# Results for lattice parameter a and bulk modulus of crystals of space group P-43m that contain carbon

Below, 9 crystals of space group P-43m that contain carbon are listed together with their lattice parameter a and bulk modulus, which were obtained from MACE-MPA-0 calculations in MACE 0.3.16. Unlike the other columns, the mean atomic mass follows directly from the formula.

\begin{tabular}{lrrr}
\hline
crystal & a (Å) & mean atomic mass (u) & bulk modulus (GPa) \\
\hline
GePb4C3 & 5.613 & 117.18 & 65.71 \\
Sn5C3 & 5.461 & 78.70 & 103.13 \\
GeSn4C3 & 5.354 & 72.94 & 101.84 \\
Si7C & 5.176 & 26.08 & 81.35 \\
W4GeC3 & 4.986 & 105.50 & 106.71 \\
Ta3SiC4 & 4.689 & 77.37 & 177.30 \\
Si3SnC4 & 4.549 & 31.38 & 175.50 \\
TaSi3C4 & 4.506 & 39.16 & 152.10 \\
SnC7 & 3.947 & 25.35 & 214.87 \\
\hline
\end{tabular}

Crystals with a higher bulk modulus tend to have a smaller lattice parameter a. One exception is given by Sn5C3, whose bulk modulus (103.13 GPa) is higher than that of Si7C (81.35 GPa) while its lattice parameter a (5.461 Å) is larger than that of Si7C (5.176 Å). A deviation of the same kind is observed for Ta3SiC4 relative to TaSi3C4. The bulk modulus of Ta3SiC4 is higher, at 177.30 GPa against 152.10 GPa, but a larger lattice parameter a is obtained for it (4.689 Å against 4.506 Å).